Results for crystals that contain iron: shear modulus and formation energy

Below are the shear modulus and formation energy for 9 crystals that contain iron. I obtained every value from PET-OMat-S calculations run in UPET.

| crystal | shear modulus (GPa) | formation energy (eV/atom) |
|---|---|---|
| MnFeSb (P-62m) | 19 | 0.164 |
| GaFe3Bi (R-3m) | 46 | 0.144 |
| Mn3Fe3Sn2 (P4mm) | 56 | 0.098 |
| Fe2CoCu (Pmmm) | 52 | 0.081 |
| Fe5Ni (C2/m) | 66 | 0.017 |
| FeCoNi5Pt (Immm) | 93 | −0.056 |
| Fe2Ni5Pt (P4/mmm) | 94 | −0.123 |
| FeNi3B2 (Fmm2) | 97 | −0.247 |
| Al5Fe2Ni3 (C2/m) | 82 | −0.531 |

As far as I can see, the formation energy tends to run against the shear modulus: where the shear modulus is higher, the formation energy is usually lower. The trend fails for Fe2Ni5Pt and Al5Fe2Ni3. Fe2Ni5Pt leads in shear modulus, 94 GPa to 82 GPa, and yet its formation energy of −0.123 eV/atom is higher than the −0.531 eV/atom of Al5Fe2Ni3.